The table lists the volume per atom and density of 8 crystals of space group P3m1, calculated with PBEsol in GPAW 26.7.0. The calculations do not produce the mean atomic mass. The formula determines it.

| crystal | mean atomic mass (u) | volume per atom (Å³) | density (g/cm³) |
|---|---|---|---|
| ZrSeS | 67.42 | 23.5 | 4.77 |
| TaSeS | 97.33 | 19.9 | 8.11 |
| PtTeSe | 133.88 | 21.8 | 10.20 |
| Cd2SeS | 83.96 | 26.3 | 5.30 |
| TiSeS | 52.97 | 19.6 | 4.48 |
| SnSeS | 76.58 | 24.5 | 5.19 |
| TiTeSe | 84.81 | 23.2 | 6.08 |
| BiTeBr | 138.83 | 34.1 | 6.76 |

- A higher mean atomic mass usually goes with a higher density in this set.
- One exception is BiTeBr compared with TaSeS. Its mean atomic mass is higher (138.83 u against 97.33 u), while its density is lower (6.76 g/cm³ against 8.11 g/cm³).
- Density is mean atomic mass divided by volume per atom. For BiTeBr the volume per atom is 34.1 Å³, against 19.9 Å³ for TaSeS, and this is enough to make BiTeBr the less dense crystal although its atoms are heavier.
- PtTeSe tops the table in density with 10.20 g/cm³. TiSeS sits at the bottom with 4.48 g/cm³.